**Calculated mean nearest-neighbour distance and effective electron mass of crystals of space group Imm2**

This table lists the mean nearest-neighbour distance and effective electron mass of 8 crystals of space group Imm2, calculated with r2SCAN in VASP 6.6.1. Unlike the other columns, the mean atomic mass is simply worked out from each formula.

\begin{tabular}{lrrr}
\hline
crystal & mean nearest-neighbour distance (Å) & mean atomic mass (u) & electron mass (mₑ) \\
\hline
Cd5TeSeS3 & 2.607 & 86.5 & 0.12 \\
Li2SiTe3 & 2.574 & 70.8 & 0.32 \\
Si4Ge5Sn & 2.417 & 59.4 & 0.26 \\
YGa3InN5 & 2.144 & 48.3 & 0.37 \\
MgSc2HfO6 & 2.013 & 38.9 & 0.95 \\
Ge2N2O & 1.803 & 37.9 & 0.33 \\
Al2GaP2N & 2.167 & 33.3 & 0.26 \\
Si2N2O & 1.664 & 20.0 & 0.48 \\
\hline
\end{tabular}

The effective electron mass and the mean nearest-neighbour distance mostly move in opposite directions, so a larger effective electron mass usually means a smaller mean nearest-neighbour distance. Li2SiTe3 doesn't follow this tendency: its effective electron mass is larger than that of Al2GaP2N (0.32 mₑ against 0.26 mₑ), yet its mean nearest-neighbour distance is larger (2.574 Å against 2.167 Å). MgSc2HfO6 comes out on top for effective electron mass with 0.95 mₑ, while Cd5TeSeS3 sits at the bottom with 0.12 mₑ. On average, the effective electron mass is 0.59 mₑ for the 3 crystals that contain oxygen and 0.27 mₑ for the rest.